### Defect formation energy, maximum shift of a host atom and density of states near the Fermi level for oxygen interstitials in crystals that contain oxygen

The table lists defect formation energy, maximum shift of a host atom and density of states near the Fermi level for 10 oxygen interstitials in crystals that contain oxygen, calculated with PBEsol in VASP.

```
crystal	crystal structure	defect	defect formation energy (eV)	max. shift of a host atom (Å)	DOS within 0.4 eV of the Fermi level (states/eV per atom)
Ba2TiNbO6	P4/mmm	O interstitial, cell of 31 atoms	-0.20	2.131	0.126
BaSrNb2O6	Fm-3m	O interstitial, cell of 31 atoms	-1.80	1.051	0.221
Ag3O4	P2_1/c	O interstitial, cell of 29 atoms	1.14	0.894	0.373
IrSnO4	I4_1md	O interstitial, cell of 25 atoms	2.44	0.661	0.383
Ir3RuO8	Immm	O interstitial, cell of 25 atoms	3.28	0.656	0.485
IrO2	rutile	O interstitial, cell of 25 atoms	3.57	0.601	0.449
La2BiO2	I4/mmm	O interstitial, cell of 26 atoms	-2.62	0.396	0.138
Ag3AsO4	P-43n	O interstitial, cell of 33 atoms	1.15	0.338	0.408
ZrHfTa2O8	Pm	O interstitial, cell of 25 atoms	-2.54	0.268	0.296
K2W3O9	P-3m1	O interstitial, cell of 43 atoms	4.00	0.027	0.325
```

Density of states near the Fermi level ranges from 0.126 states/eV per atom for the O interstitial in Ba2TiNbO6 to 0.485 states/eV per atom for the O interstitial in Ir3RuO8. By and large, the crystals with the higher defect formation energy are also those with the higher density of states near the Fermi level.

The O interstitial in K2W3O9 and the O interstitial in Ag3AsO4 break the pattern. The defect formation energy of the O interstitial in K2W3O9 is higher (4.00 eV against 1.15 eV), but its density of states near the Fermi level is lower (0.325 states/eV per atom against 0.408 states/eV per atom). Another exception: the O interstitial in Ba2TiNbO6 has a higher defect formation energy than the O interstitial in ZrHfTa2O8 (-0.20 eV against -2.54 eV) and still a lower density of states near the Fermi level (0.126 states/eV per atom against 0.296 states/eV per atom).

Each defect is neutral, and its energy refers to exchange of atoms with the pure elements.